Results for crystals that contain selenium: minimum direct gaps

For 13 crystals that contain selenium, minimum direct gaps were calculated with r2SCAN+rVV10 using VASP 6.6.1. The results are given below. The geometries were taken from a previous relaxation with PBEsol. Unlike the other columns, the mean atomic mass does not come from the calculations but from the formula.

```
crystal,mean atomic mass (u),minimum direct gap (eV)
Zn5Se2S3 (R3m),58.1,2.008
ZrTiSe4 (P-4m2),75.8,0.349
Ge4TeSe2S (Cm),76.0,0.440
Zn5PbSe4S2 (Cm),76.2,2.013
SeICl (R-3),80.4,1.392
Zn2TeSe (P-4m2),84.3,1.480
RuSe2 (Pa-3),86.3,0.616
Zr3HfSe8 (P-43m),90.3,0.814
Cd4Te2SeS (Pm),102.0,0.558
Cd4Te3Se (Pmm2),113.9,0.997
AgBiSe2 (R-3m),118.7,1.091
Pb4Se3S (Imma),137.2,0.440
Hg2TeSe (P2),151.9,0.718
```

Within this set, minimum direct gap does not follow mean atomic mass in any clear way. ZrTiSe4 and Zn5PbSe4S2 have nearly the same mean atomic mass (75.8 u and 76.2 u) but clearly different minimum direct gaps (0.349 eV and 2.013 eV). The minimum direct gap ranges from 0.349 eV for ZrTiSe4 to 2.013 eV for Zn5PbSe4S2.